**Calculated electron affinity and ionisation energy for films that contain carbon**

Below are electron affinity and ionisation energy for 9 films that contain carbon. All numbers come from LDA calculations run in VASP. Relaxation of the structures was done separately, with PBEsol, before the runs listed here.

| crystal | crystal structure | film | electron affinity (eV) | ionisation energy (eV) |
|---|---|---|---|---|
| ZrSiC2(11-20) | R3m | 9.9 Å | 3.156 | 3.905 |
| Si3Ge2C(11-20) | P3m1 | 3.6 Å | 4.590 | 5.120 |
| TiC(110) | zinc blende | 10.0 Å | 3.679 | 3.884 |
| SiSnC2(11-20) | R3m | 10.0 Å | 4.904 | 5.285 |
| SnC(110) | zinc blende | 8.9 Å, H-capped | 2.925 | 4.669 |
| Si2GeC(11-20) | P3m1 | 6.8 Å | 4.574 | 4.654 |
| Sr2Li2TeC(100) | Pmn2_1 | 6.2 Å | 3.031 | 3.060 |
| GeSn2C(100) | Pmn2_1 | 3.9 Å | 4.080 | 4.836 |
| In2TeC(11-20) | R3m | 3.9 Å | 4.198 | 5.239 |

Crystals with a higher ionisation energy mostly have a larger electron affinity as well, though not in every case. SnC(110) and TiC(110) go against this: SnC(110) has the higher ionisation energy (4.669 eV against 3.884 eV), yet its electron affinity is smaller, 2.925 eV against 3.679 eV. GeSn2C(100) is a further exception: its ionisation energy of 4.836 eV is higher than the 4.654 eV of Si2GeC(11-20), yet its electron affinity, 4.080 eV, is smaller than that of Si2GeC(11-20) (4.574 eV). Of all entries, SiSnC2(11-20) has the largest electron affinity (4.904 eV) and SnC(110) the smallest (2.925 eV). The ionisation energy hardly separates SnC(110) (4.669 eV) from Si2GeC(11-20) (4.654 eV), yet the electron affinity does: 2.925 eV against 4.574 eV. The 3 crystals that contain germanium have a mean electron affinity of 4.415 eV. The others average 3.649 eV.